# Surface energy and mean nearest-neighbour distance of films with (110) faces

The table lists the surface energy and mean nearest-neighbour distance of 10 films with (110) faces. All values were calculated with PET-OMAD-S in UPET.

```
crystal        crystal structure    film  surface energy (J/m²)  mean nearest-neighbour distance (Å)
MgO(110)               rock salt  15.0 Å                  2.298                               2.0680
TiSi(110)                   Pnma   9.5 Å                  2.030                               2.4423
ZrPtSi(110)         half-Heusler   4.3 Å                  1.993                               2.4600
SiO2(110)                  I-42d  12.5 Å                  1.992                               1.6002
AlSb(110)            zinc blende  10.9 Å                  0.609                               2.6488
TiSnS4(110)                 Imma  10.0 Å                  0.365                               2.3754
PbSe(110)              rock salt   8.8 Å                  0.335                               2.8598
KCl(110)               CsCl type  13.2 Å                  0.205                               3.2055
CsI(110)               rock salt  10.8 Å                  0.127                               3.6912
Cs2PtBr6(110)              Fm-3m   7.8 Å                  0.085                               2.7269
```

The table shows a trend. Where the surface energy is higher, the mean nearest-neighbour distance is mostly smaller. One exception is TiSi(110). It has a higher surface energy than SiO2(110) (2.030 J/m² against 1.992 J/m²), but its mean nearest-neighbour distance is larger (2.4423 Å against 1.6002 Å). Among these crystals, the mean nearest-neighbour distance of CsI(110) is largest, at 3.6912 Å. The mean nearest-neighbour distance of SiO2(110) is smallest, at 1.6002 Å. A similar surface energy does not mean a similar mean nearest-neighbour distance. ZrPtSi(110) and SiO2(110) have 1.993 J/m² and 1.992 J/m², but 2.4600 Å and 1.6002 Å.